HSE06 calculations in VASP gave the electron affinity, band gap and ionisation energy listed here for 6 single layers. Before these calculations, the crystal structures had been relaxed with PBEsol.

| crystal | electron affinity (eV) | band gap (eV) | ionisation energy (eV) |
|---|---|---|---|
| CaZnCl4 | 3.043 | 5.863 | 8.91 |
| Bi2BrClO2 | 4.326 | 3.590 | 7.92 |
| NaSbBr4 | 4.514 | 2.712 | 7.23 |
| ScSbI6 | 3.446 | 3.064 | 6.51 |
| Ge3Sn3Se8S4 | 5.319 | 1.000 | 6.32 |
| BiSb3Te3Se3 | 4.639 | 0.616 | 5.26 |

- In most cases, a crystal with a larger band gap also has a higher ionisation energy.
- One exception is ScSbI6 compared with NaSbBr4: a larger band gap (3.064 eV against 2.712 eV), but a lower ionisation energy (6.51 eV against 7.23 eV).
- CaZnCl4 has the largest band gap in the table, 5.863 eV, and BiSb3Te3Se3 the smallest band gap, 0.616 eV.